The table below lists the band gap and formation energy of 13 crystals of space group P312 that contain oxygen, calculated with PBEsol in Quantum ESPRESSO.

| crystal | band gap (eV) | formation energy (eV/atom) |
|---|---|---|
| AlGaCu2O4 | 1.444 | −1.745 |
| CrSbAsO6 | 0.000 | −1.325 |
| ScAlCu2O4 | 2.172 | −2.237 |
| CrInAsO6 | 0.000 | −1.367 |
| MnAsPO6 | 1.161 | −1.626 |
| Zr4Al2CO | 0.000 | −1.152 |
| SrGeTeO6 | 3.121 | −1.845 |
| Hf6CO | 0.000 | −0.971 |
| AlGaIn2O4 | 0.000 | −1.868 |
| ScGaCu2O4 | 1.627 | −1.875 |
| Zr6CO | 0.000 | −0.976 |
| SrHf2Si6PbO18 | 4.169 | −2.981 |
| SrMoSnO6 | 2.010 | −2.184 |

Crystals with a higher formation energy generally had a smaller band gap. The trend did not hold for MnAsPO6 compared with AlGaIn2O4. Although MnAsPO6 had the higher formation energy (−1.626 eV/atom versus −1.868 eV/atom), its band gap (1.161 eV) was larger than that of AlGaIn2O4 (0.000 eV). Comparing SrGeTeO6 with ScGaCu2O4 gave one more exception. For SrGeTeO6, the formation energy was higher (−1.845 eV/atom as opposed to −1.875 eV/atom), whereas the band gap was larger (3.121 eV as opposed to 1.627 eV). The 3 crystals that contain strontium had a mean band gap of 3.100 eV, the others one of 0.640 eV. SrGeTeO6 and AlGaIn2O4 had nearly the same formation energy (−1.845 eV/atom and −1.868 eV/atom) but clearly different band gap: 3.121 eV against 0.000 eV. It was taken into account that PBEsol usually gives band gaps below the measured values.